### Calculated band gaps for crystals of three elements

For 8 crystals of three elements, band gaps were calculated with vdW-DF-cx, using SIESTA. The results are collected below. Before these calculations, the structures were relaxed with rev-vdW-DF2. Unlike the other values, the mean atomic mass comes directly from the formula.

```
crystal  structure  band gap (eV)  mean atomic mass (u)
ScBN2         P3m1            2.2                    21
WMoS4        P-6m2            0.9                    68
ReMoS4       P-6m2            0.0                    68
Al3B5N8       Pmm2            2.8                    15
Sn2SeS      P2_1/m            0.7                    87
AlSbO3        P4mm            1.0                    39
B8AsN7        Fmm2            1.8                    16
ReMoTe4      P-6m2            0.0                   132
```

Mean atomic mass and band gap mostly change in opposite directions, with higher mean atomic masses going along with smaller band gaps. The trend does not always hold. Sn2SeS has a higher mean atomic mass than ReMoS4 (87 u against 68 u), yet its band gap is larger: 0.7 eV compared with 0.0 eV.